Computed values: mean nearest-neighbour distance and energy above the bulk of sheets that contain selenium

The table below lists the mean nearest-neighbour distance and energy above the bulk of 10 sheets that contain selenium, all calculated with rev-vdW-DF2 in VASP.

```
crystal               form  mean nearest-neighbour distance (Å)  energy above the bulk (J/m²)
ScInSe3           2 layers                                2.603                           0.4
SnSe2             4 layers                                2.744                           0.3
ZrPt2Te3Se3   single layer                                2.602                           0.4
Hf2TiSe3S3        2 layers                                2.529                           0.3
CrPt3Se8          2 layers                                2.516                           0.5
Ga3In3Te2Se4  single layer                                2.585                           0.2
PtSn2Se5S         2 layers                                2.582                           0.3
GeBi2Se4          2 layers                                2.837                           0.4
Sc2TeSe2          2 layers                                2.739                           0.3
AlSe          single layer                                2.469                           0.3
```

Looking down the column, GeBi2Se4 has the largest mean nearest-neighbour distance in the table (2.837 Å), while AlSe has the smallest (2.469 Å). In this set of crystals, the energy above the bulk does not tell us much about the mean nearest-neighbour distance. The two show no clear connection.